With HSE06+BSE in VASP, the exciton binding energies were calculated for 8 crystals that contain nitrogen. The table collects the results. For the crystal structures, a prior relaxation with HSE06 was used. Mean atomic masses are derived from the formulas and do not come from the calculations.

| crystal | structure | binding energy of the lowest direct exciton (eV) | mean atomic mass (u) |
|---|---|---|---|
| Si3N4 | P6_3/m | 0.56 | 20.0 |
| ScB3N4 | Amm2 | 0.42 | 16.7 |
| Si2N2O | Cmc2_1 | 0.52 | 20.0 |
| CuCSN | R3m | 0.42 | 30.4 |
| ZnCN2 | I-42d | 0.79 | 26.4 |
| ScB3N4 | P-43m | 0.33 | 16.7 |
| ScN | zinc blende | 0.42 | 29.5 |
| PNO | I2_12_12_1 | 1.16 | 20.3 |

Knowing the mean atomic mass of a crystal here says little about its exciton binding energy. Similar mean atomic mass (20.0 u for Si2N2O, 20.3 u for PNO) goes here with a clearly different exciton binding energy (0.52 eV and 1.16 eV). For the crystals that contain scandium, 3 in number, the mean exciton binding energy is 0.39 eV. The rest come to 0.69 eV.